Calculated formation energy and density of crystals of space group P3m1

The following values of the formation energy and density refer to 15 crystals of space group P3m1 and were obtained from PET-MAD-S 1.6+D3(BJ) calculations performed with UPET 0.3.1. No calculation enters the mean atomic mass, which is determined by the formula of each crystal.

```
crystal      mean atomic mass (u)  formation energy (eV/atom)  density (g/cm³)
Mg3SeS2                      36.0                       -1.63              2.5
AlSbAsP                      63.7                       -0.13              3.8
Ga3InP4                      56.0                       -0.44              4.4
Cd2BrCl3                     68.5                       -1.37              4.4
BaAlGeH                      59.5                       -0.65              4.7
Si2Ge2SnC                    55.4                        0.23              4.8
AlInSbAs                     84.6                       -0.31              4.9
Cd3SeS2                      80.1                       -0.81              5.1
Ga2In2TeSe3                  91.7                       -0.59              5.4
Ga7InAs8                     75.1                       -0.41              5.4
Ga3InAs4                     78.0                       -0.39              5.4
GaIn7TeSe7                   97.1                       -0.63              5.5
YAlGaN3                      37.9                       -1.12              6.0
Ga3InN4                      47.5                       -0.53              6.4
GaInN2                       53.1                       -0.36              6.6
```

Of all entries, the formation energy is highest for Si2Ge2SnC and lowest for Mg3SeS2, the values being 0.23 eV/atom and -1.63 eV/atom respectively. Comparing the formation energy with the mean atomic mass across the table reveals no evident trend. Averaged over the 4 crystals that contain selenium, the formation energy is -0.92 eV/atom. For the others it is -0.50 eV/atom. The formation energy increases monotonically through the series Ga3InN4 -0.53 eV/atom, Ga3InP4 -0.44 eV/atom, Ga3InAs4 -0.39 eV/atom, in which one element descends its group.